**Crystals that contain calcium compared by transverse speed of sound and formation energy**

This table gives calculated transverse speed of sound and formation energy of 10 crystals that contain calcium. The calculations were done with MACE-MPA-0+D3(BJ) in MACE.

```
crystal         structure  transverse speed of sound (km/s)  formation energy (eV/atom)
Ba2CaTi3O9           Cmmm                               4.3                       −3.31
CaO             rock salt                               4.8                       −3.25
NaCa2LiSi2H2O8         P1                               4.1                       −2.68
K3Ca2SbO6            Fddd                               3.6                       −2.30
Ca2PtO4              Pbam                               2.9                       −2.24
CaCdSn2O6              R3                               2.9                       −2.11
Ba2Ca2BiAsS          I4mm                               1.9                       −1.37
Ba5CaSb2N2         I4/mmm                               2.1                       −0.88
Ca3Ag3AsP2            P-6                               2.8                       −0.81
SrCaOsH6            F-43m                               2.8                       −0.68
```

- Most crystals with a higher transverse speed of sound have a lower formation energy, with some exceptions.
- SrCaOsH6 and Ba2Ca2BiAsS go against this. SrCaOsH6 has the higher transverse speed of sound (2.8 km/s against 1.9 km/s), yet its formation energy, −0.68 eV/atom, is higher than that of Ba2Ca2BiAsS, −1.37 eV/atom.
- Splitting the table by whether the crystals contain oxygen gives a mean formation energy of −2.65 eV/atom for those 6 and −0.94 eV/atom for the others.
- At −0.68 eV/atom, the formation energy of SrCaOsH6 is the highest in the table. At −3.31 eV/atom, that of Ba2CaTi3O9 is the lowest.

Not every crystal here is known to exist outside calculations, and this kind of calculation does not show which ones can be made.